This report covers 12 point defects in crystals that contain calcium. Their defect formation energy and maximum shift of a host atom were obtained from SevenNet-l3i5 calculations carried out with SevenNet 0.13.0.

```
crystal     crystal structure                                                                                            defect  defect formation energy (eV)  max. shift of a host atom (Å)
Ca3Ag3As2P              P-62m                                                                 Ag interstitial, cell of 28 atoms                          2.03                          1.102
CaMgO2                   R-3m                                                                  O interstitial, cell of 29 atoms                          1.61                          0.742
CaSO4                   F-43m                                                                       O vacancy, cell of 23 atoms                          3.00                          0.363
CaPbF4                   R-3m  F vacancy (next to 1 Ca, 6 F and 3 Pb), −1% biaxial strain in the (0001) plane, cell of 23 atoms                          4.82                          0.350
Sr3CaHF7                 Amm2                                                                 Ca interstitial, cell of 25 atoms                          3.13                          0.303
CaSc2CO2               I4/mmm                                                                      Ca vacancy, cell of 29 atoms                          2.84                          0.270
Ca6SeSO4                P-3m1                                                Ca vacancy (next to 3 O and 3 S), cell of 35 atoms                          4.93                          0.248
CaCuO2                 P4/mmm                                                               Ca-on-Cu antisite, cell of 32 atoms                         -2.83                          0.222
CaCd3O4                P4/mmm                                                                      Ca vacancy, cell of 31 atoms                          7.19                          0.195
CaF2                 fluorite                                                                       F vacancy, cell of 47 atoms                          6.55                          0.170
Ca3Ag3AsP2                P-6                                               P vacancy (next to 6 Ag and 3 Ca), cell of 26 atoms                          1.39                          0.098
CaSe                rock salt                                                                      Ca vacancy, cell of 31 atoms                          1.54                          0.075
```

For this set of crystals there is no obvious connection between the defect formation energy and the maximum shift of a host atom. If we split the table into the 3 crystals that contain fluorine and the rest, the mean defect formation energy comes out at 4.83 eV and 2.41 eV respectively. In the defect formation energy column the two ends are the Ca vacancy in CaCd3O4 and the Ca-on-Cu antisite in CaCuO2: the Ca vacancy in CaCd3O4 has the highest defect formation energy with 7.19 eV, and the Ca-on-Cu antisite in CaCuO2 the lowest defect formation energy with -2.83 eV. The defect energies are for neutral defects, with atoms exchanged with the pure elements.